Below are calculated values of the mean nearest-neighbour distance and surface energy for 8 films that contain germanium, obtained with SevenNet-l3i5 in SevenNet 0.13.0.

| crystal | crystal structure | film | mean nearest-neighbour distance (Å) | surface energy (J/m²) |
|---|---|---|---|---|
| TaMoSi2Ge2(100) | C2/m | 12.2 Å | 2.665 | 0.90 |
| Ge7C(010) | Cm | 5.7 Å | 2.238 | 0.59 |
| Na2ZnGeO4(010) | C2/m | 4.5 Å | 1.963 | 0.93 |
| CoNiSiGe(010) | P2_1/m | 9.7 Å | 2.272 | 1.44 |
| TiTaSi2Ge2(110) | F222 | 4.2 Å | 2.477 | 1.12 |
| NaAlGe(100) | P4/nmm | 8.3 Å | 2.741 | 0.45 |
| MoSiGe(110) | I4mm | 9.2 Å | 2.579 | 1.34 |
| Cu2GeSe3(100) | Imm2 | 6.0 Å | 2.370 | 0.26 |

CoNiSiGe(010) stands out with the highest surface energy, 1.44 J/m², whereas the lowest value, 0.26 J/m², is found for Cu2GeSe3(100). Across this set, knowing the mean nearest-neighbour distance of a crystal says little about its surface energy. Taken as a group, the 4 crystals that contain silicon average 1.20 J/m² in surface energy, against 0.56 J/m² for all other entries.